**Calculated work function, surface energy and density of states near the Fermi level of films with (010) faces**

The table lists the work function, surface energy and density of states near the Fermi level of 16 films with (010) faces. All values come from calculations with r2SCAN in VASP.

```
crystal         crystal structure    film  work function (eV)  surface energy (J/m²)  DOS within 0.2 eV of the Fermi level (states/eV per atom)
TaW3Mo(010)                  Fmm2   9.0 Å                4.77                    3.2                                                      0.688
NiSb2(010)                   Pnnm  12.5 Å                4.64                    0.8                                                      0.502
Cu2SnTe3(010)                Imm2  12.9 Å                4.55                    0.3                                                      0.063
NbW(010)                     Cmme   4.5 Å                4.54                    2.9                                                      1.205
Lu2AlGaB8(010)               Amm2  13.8 Å                4.23                    2.8                                                      0.254
YAl3Ni(010)                  Pnma   8.0 Å                4.09                    1.6                                                      0.516
HfTa2NbC4(010)               C2/m   7.9 Å                3.70                    3.5                                                      0.331
TiSi(010)                    Cmmm   8.2 Å                3.52                    1.2                                                      0.749
Nb4CN(010)                 P2_1/m   4.7 Å                3.52                    2.9                                                      0.653
Th2SiGe(010)               Pmc2_1  11.7 Å                3.32                    1.5                                                      0.837
UReB4(010)                   Cmmm   4.6 Å                3.23                    2.8                                                      0.659
ThReB4(010)                  Cmmm  14.3 Å                3.12                    2.4                                                      0.270
LaAu(010)                    Cmcm   5.7 Å                2.64                    0.8                                                      1.160
Zr3HfNbN5(010)               Imm2   9.0 Å                2.24                    1.5                                                      0.306
Ba6NO3F2(010)                C2/m   5.9 Å                2.18                    0.5                                                      0.341
ZrHfN2(010)                  Pmmn   6.8 Å                2.04                    1.6                                                      0.324
```

No clear pattern connects the densities of states near the Fermi level in this table with the surface energies. A mean density of states near the Fermi level of 0.320 states/eV per atom holds for the 3 crystals that contain hafnium, against 0.607 states/eV per atom for the rest.